Here we compare 9 crystals that contain nitrogen by their density and mean nearest-neighbour distance. All values come from calculations with r2SCAN in VASP.

| crystal | density (g/cm³) | mean nearest-neighbour distance (Å) |
|---|---|---|
| Zr3NbN4 (I4/mmm) | 7.48 | 2.265 |
| Si3Ge3N8 (Imm2) | 5.41 | 1.853 |
| Nb2AsN (Pc) | 7.41 | 2.219 |
| Y2Sc2GaN5 (R3m) | 5.50 | 2.284 |
| AlGa2N3 (Cc) | 5.21 | 1.907 |
| Na2PC2N (Pmm2) | 1.64 | 1.795 |
| AlGa6As4N3 (R3m) | 5.31 | 2.139 |
| AlGaAsN (R3m) | 4.65 | 2.058 |
| ZrTiN2 (Cm) | 6.34 | 2.147 |

In most cases, a crystal with a higher density also shows a larger mean nearest-neighbour distance. Compare Si3Ge3N8 with AlGaAsN: the density is 5.41 g/cm³ for Si3Ge3N8 and 4.65 g/cm³ for AlGaAsN, while the mean nearest-neighbour distance is 1.853 Å and 2.058 Å. So the crystal with the higher density here has the smaller mean nearest-neighbour distance. Nb2AsN and Y2Sc2GaN5 also break the tendency: Nb2AsN has the higher density, 7.41 g/cm³ against 5.50 g/cm³, but its mean nearest-neighbour distance of 2.219 Å is smaller than the 2.284 Å of Y2Sc2GaN5. Of all entries, Zr3NbN4 has the highest density, at 7.48 g/cm³, and Na2PC2N the lowest density, at 1.64 g/cm³.